**Crystals of space group R-3c that contain oxygen: band gap and lattice parameter a**

This section looks at 8 crystals of space group R-3c that contain oxygen. For each of them, the band gap and lattice parameter a were calculated with PBEsol, using GPAW.

| crystal | band gap (eV) | a (Å) |
|---|---|---|
| Sc2O3 | 4.2 | 5.314 |
| NaNO3 | 3.1 | 5.110 |
| NiCO3 | 1.5 | 4.573 |
| ScCoO3 | 0.4 | 5.196 |
| YCoO3 | 0.3 | 5.337 |
| AgSbO3 | 0.0 | 5.512 |
| CaNbO3 | 0.0 | 5.588 |
| LaCoO3 | 0.0 | 5.417 |

Of the crystals in the table, CaNbO3 has the largest lattice parameter a, at 5.588 Å, and NiCO3 has the smallest lattice parameter a, at 4.573 Å. When the crystals are compared, those with a larger lattice parameter a usually show a smaller band gap, though there may be exceptions. An exception is Sc2O3: its lattice parameter a is larger than that of NiCO3 (5.314 Å against 4.573 Å), yet its band gap is larger (4.2 eV against 1.5 eV). Sc2O3 and YCoO3 have nearly the same lattice parameter a (5.314 Å and 5.337 Å), but their band gap is clearly different, 4.2 eV for Sc2O3 and 0.3 eV for YCoO3.

Band gaps calculated with PBEsol are usually smaller than measured ones.